# A table of volume per atom, formation energy and density for crystals that contain germanium

We look at 10 crystals that contain germanium in this table. The columns hold the volume per atom, formation energy and density. Every value was calculated with CP2K 2026.2 using PBE.

\begin{tabular}{lrrrr}
\hline
crystal & structure & volume per atom (Å³) & formation energy (eV/atom) & density (g/cm³) \\
\hline
TiWSi2Ge2 & C2 & 15.02 & -0.2016 & 7.98 \\
Pt3IrGe4 & Pm & 16.68 & -0.4120 & 13.29 \\
Ta2SiGe2PbC2 & P2 & 19.45 & 0.4217 & 8.18 \\
Si4GeSn3 & Pm & 26.64 & 0.1486 & 4.22 \\
TiSi3Ge4 & P-43m & 23.19 & 0.2294 & 3.78 \\
VW2Si4Ge2 & Cm & 14.08 & -0.1696 & 8.86 \\
Pt8Si3Ge & P4/mmm & 16.16 & -0.5788 & 14.71 \\
Si3Ge4Sn3 & R3m & 26.64 & 0.1263 & 4.56 \\
SiGe7 & Pmm2 & 23.52 & 0.0080 & 4.73 \\
SiGeSn & P3m1 & 26.74 & 0.1391 & 4.54 \\
\hline
\end{tabular}

Start with the extremes. Pt8Si3Ge has the highest density in the table, at 14.71 g/cm³. TiSi3Ge4 has the lowest, at 3.78 g/cm³. The density and the volume per atom tend to move in opposite directions in this table. A crystal with a higher density will most often have a smaller volume per atom. A few may break the pattern. Here is a case that breaks the rule. Si3Ge4Sn3 has a density of 4.56 g/cm³, TiSi3Ge4 one of 3.78 g/cm³. So the density is higher for Si3Ge4Sn3. Its volume per atom is 26.64 Å³, though, and that is larger than 23.19 Å³ for TiSi3Ge4. The higher density of Si3Ge4Sn3 comes from heavier atoms alone. Its mean atomic mass is 73.09 u, against 52.83 u for TiSi3Ge4. This outweighs its larger volume per atom. Look at the 3 crystals that contain tin. On average their density is 4.44 g/cm³. For all the others it is 8.79 g/cm³. A word of caution. These calculations do not show whether a crystal can be made. Some of the crystals here exist only on paper.